All of the numbers in the following table come from calculations with r2SCAN, run in VASP 6.6.1. They give the volume per atom, formation energy and band gap of 9 crystals that contain beryllium.

| crystal | structure | volume per atom (Å³) | formation energy (eV/atom) | band gap (eV) |
|---|---|---|---|---|
| Be3InBi2P | P-6m2 | 21.90 | 0.170 | 0.000 |
| Be2SiSnSb2As2 | P1 | 23.37 | -0.105 | 0.404 |
| ZnBePb2As4 | I-42m | 25.07 | -0.115 | 0.000 |
| ZnBeSi2As4 | I-42m | 20.10 | -0.263 | 0.787 |
| Be2GeSnP4 | I-4 | 18.67 | -0.304 | 1.183 |
| MgBeSe2 | P3m1 | 21.60 | -1.101 | 3.347 |
| ZnBe2Cl6 | C222 | 28.05 | -1.420 | 5.517 |
| BeSO4 | F-43m | 14.65 | -1.958 | 6.759 |
| Be4TeO7 | F-43m | 9.08 | -2.413 | 2.379 |

As a rule of thumb for this table, a larger band gap mostly comes with a lower formation energy, even if not every pair of crystals follows it. Not every pair follows the trend, however. ZnBe2Cl6 has a larger band gap than Be4TeO7, with 5.517 eV compared with 2.379 eV, but its formation energy of -1.420 eV/atom is higher than the -2.413 eV/atom of Be4TeO7. The mean band gap is 0.397 eV for the 3 crystals that contain arsenic and 3.198 eV for the crystals that remain.